Crystals that contain nitrogen: density, formation energy and density of states near the Fermi level

For 10 crystals that contain nitrogen, the density, formation energy and density of states near the Fermi level were calculated with HSE06 in the unnamed code. The values are given below.

```
crystal   structure  density (g/cm³)  formation energy (eV/atom)  DOS within 0.2 eV of the Fermi level (states/eV per atom)
ScHfN2         R-3m             9.15                     −1.9968                                                       0.19
ScTiN2         R-3m             4.94                     −1.9679                                                       0.25
YHfN2          R-3m             9.58                     −1.8598                                                       0.18
Zr4CN3       I4/mmm             7.17                     −1.6888                                                       0.23
Ti4CN2        I-4m2             5.08                     −1.4137                                                       0.51
Ti2N      CdI2 type             5.00                     −1.3980                                                       0.70
Zr4CN2        I-4m2             6.85                     −1.3669                                                       0.50
TiNb2CN2     I4/mmm             7.26                     −1.1466                                                       0.27
NbAlN2         P3m1             5.18                     −0.8921                                                       0.36
Zn2InN         R-3m             6.98                      0.2153                                                       0.22
```

The density ranges from 4.94 g/cm³ for ScTiN2 to 9.58 g/cm³ for YHfN2. The density and the density of states near the Fermi level tend to move in opposite directions. Against the tendency, the density of states near the Fermi level of Zr4CN2 is higher than that of ScTiN2 (0.50 states/eV per atom against 0.25 states/eV per atom), although Zr4CN2 has the higher density (6.85 g/cm³ against 4.94 g/cm³). A clear difference in the density of states near the Fermi level (0.25 states/eV per atom against 0.70 states/eV per atom) is found between ScTiN2 and Ti2N, despite almost equal densities (4.94 g/cm³ against 5.00 g/cm³). Split by whether they contain titanium, the crystals give mean densities of 5.57 g/cm³ (4 crystals) and 7.49 g/cm³ (the rest).